For 9 crystals with the zinc-blende structure, the lattice parameters a were obtained from RPBE+D3(BJ) calculations carried out with the unnamed plane-wave code, and the results are collected in the following table. Unlike the other columns, the mean atomic mass is determined by the formula alone and was not calculated.

```
crystal  mean atomic mass (u)  a (Å)
HgS                    116.33   5.76
SiC                     20.05   4.25
CdSe                    95.69   5.95
HgTe                   164.09   6.30
GaN                     41.87   4.42
GaP                     50.35   5.30
GaSb                    95.74   5.90
GaAs                    72.32   5.50
MgS                     28.18   5.48
```

At the upper end of the range of lattice parameters a stands HgTe with 6.30 Å, and at the lower end SiC with 4.25 Å. A larger lattice parameter a is usually accompanied by a higher mean atomic mass in this table. Not every pair follows the trend. CdSe, whose lattice parameter a is larger than that of HgS (5.95 Å versus 5.76 Å), has a mean atomic mass of 95.69 u, which is lower than the 116.33 u found for HgS. The sequence GaN 4.42 Å, GaP 5.30 Å, GaAs 5.50 Å, GaSb 5.90 Å shows the lattice parameter a growing with each step down the group.